# Maximum atomic spin moments for a set of crystals that contain bismuth

In the table below are the maximum atomic spin moments of 10 crystals that contain bismuth. These values were not taken from elsewhere but calculated by us with LDA in CP2K 2026.2. We took the crystal structures as relaxed earlier with PBEsol. We list the mean atomic mass only for reference, since it follows from the chemical formula and not from the calculations.

| crystal | structure | max. spin moment of an atom (μB) | mean atomic mass (u) |
|---|---|---|---|
| MnCrBi2 | Pnnm | 3.772 | 131.22 |
| Sc2FeBiO6 | R3 | 4.069 | 45.07 |
| CaMnBiBr | Pmm2 | 4.749 | 95.97 |
| AlFeBi2O6 | R3 | 4.087 | 59.68 |
| BiFeO3 | R3m | 3.109 | 62.56 |
| AlFe2Bi3O9 | Cmmm | 2.900 | 60.64 |
| MnCoBi2O6 | P4mm | 3.417 | 62.78 |
| ScFeBi2O6 | R3 | 4.079 | 61.48 |
| LaTi2BiO6 | Pmm2 | 0.000 | 53.96 |
| LaScFeBiO6 | R3 | 4.067 | 54.47 |

Among these crystals, CaMnBiBr has the largest maximum atomic spin moment, at 4.749 μB, while LaTi2BiO6 has the smallest, at 0.000 μB. Knowing the maximum atomic spin moment of a crystal in this table tells us little about its mean atomic mass.